Calculated effective hole mass and minimum direct gap of crystals that contain lithium

For 11 crystals that contain lithium, the effective hole mass and minimum direct gap were computed with PBEsol using Quantum ESPRESSO 7.5, and the results are given in the table.

| crystal | hole mass (mₑ) | minimum direct gap (eV) |
|---|---|---|
| LiAuO (Cmme) | 0.4 | 1.38 |
| LiInH2F2 (R3m) | 0.8 | 2.71 |
| Li5Cl2F3 (R-3m) | 0.8 | 4.57 |
| KLiTa2O6 (C2) | 1.6 | 4.39 |
| LiTaNbHO6 (R3) | 1.7 | 3.27 |
| Li2MoSnO6 (R3) | 1.7 | 2.22 |
| Li2O (Pn-3m) | 2.1 | 3.18 |
| LiTa2CuO6 (R3) | 3.3 | 1.17 |
| LiScAs2O7 (C2) | 3.7 | 3.74 |
| LiAl4Ag3O8 (C2) | 4.2 | 1.41 |
| NaLiTa2Ge2O10 (C2) | 4.4 | 3.43 |

The minimum direct gap and the effective hole mass of these crystals show no evident connection. Among these crystals, NaLiTa2Ge2O10 shows the largest effective hole mass (4.4 mₑ), while LiAuO shows the smallest (0.4 mₑ).